Results for point defects in crystals that contain cadmium: distance to the site's neighbours and change in volume per atom

Calculations with PBE in Quantum ESPRESSO 7.5 give the distance to the site's neighbours and change in volume per atom for each of the 11 point defects in crystals that contain cadmium in the table.

\begin{tabular}{lrrrr}
\hline
crystal & crystal structure & defect & mean distance to neighbours (Å) & change in volume (\%) \\
\hline
SrCd & CsCl type & 12.5\% Zr & 3.145 & -5.966 \\
Cd2HgTe2S & P3m1 & I-doped, cell of 24 atoms & 3.127 & 1.754 \\
CdBiS2Br & C2/m & Sb-doped, cell of 30 atoms & 2.935 & 3.040 \\
Zn2Cd3Hg2Te7 & R3m & 14.3\% Sb & 2.856 & -0.731 \\
Cd3Hg2Te5 & R3m & Sb-doped, cell of 30 atoms & 2.790 & -0.356 \\
Cd5HgSe4S2 & P3m1 & 20\% In & 2.715 & 2.984 \\
MgCd3S4 & P-43m & Se-doped, cell of 32 atoms & 2.640 & 0.847 \\
Cd4Se3S & P-43m & As-doped, cell of 32 atoms & 2.621 & 0.718 \\
CdSnS3 & R-3 & In-doped, cell of 30 atoms & 2.608 & 0.903 \\
Mg2BeCd2Te5 & R3m & S-doped, cell of 30 atoms & 2.525 & -2.626 \\
Zn3Cd2Te3Se2 & R3m & 11.1\% P & 2.386 & -3.049 \\
\hline
\end{tabular}

In this table, the change in volume per atom and the distance to the site's neighbours show no clear relation to each other. The change in volume per atom ranges from -5.966 % for SrCd with 12.5% Zr to 3.040 % for Sb-doped CdBiS2Br.